**Computed density and volume per atom in crystals of two elements**

For this exercise I calculated the density and volume per atom of 14 crystals of two elements with TM, running VASP 6.6.1, and collected the results in the table below. The mean atomic mass in the table is not a result of the calculations. It follows from the formula alone.

| crystal | structure | density (g/cm³) | volume per atom (Å³) | mean atomic mass (u) |
|---|---|---|---|---|
| W2C | P-31m | 16.9 | 12.4 | 126.6 |
| InSb | wurtzite | 5.7 | 34.4 | 118.3 |
| Ag12W | Im-3 | 10.9 | 17.4 | 113.7 |
| ZnTe | zinc blende | 5.8 | 27.8 | 96.5 |
| NbNi | Pmma | 9.0 | 13.9 | 75.8 |
| WO2 | rutile | 10.7 | 11.2 | 71.9 |
| HfO2 | rutile | 9.3 | 12.5 | 70.2 |
| WS3 | ReO3 type | 4.6 | 25.4 | 70.0 |
| SiGe3 | P3m1 | 4.7 | 21.5 | 61.5 |
| Ge3C | P3m1 | 5.7 | 16.8 | 57.5 |
| AlAs | P4_2/mnm | 3.6 | 23.7 | 51.0 |
| SiS2 | I-42d | 2.4 | 21.3 | 30.7 |
| CaO | rock salt | 3.3 | 13.9 | 28.0 |
| LiO | rock salt | 2.4 | 8.0 | 11.5 |

Sorting the table by volume per atom does not bring the density values into any recognizable order. To get the density, I divide the mean atomic mass by the volume per atom. If the mass is in u and the volume in Å³, a factor of 1.6605 converts the result to g/cm³. If I take only the 4 crystals that contain oxygen, the mean volume per atom is 11.4 Å³. Without them it is 21.5 Å³.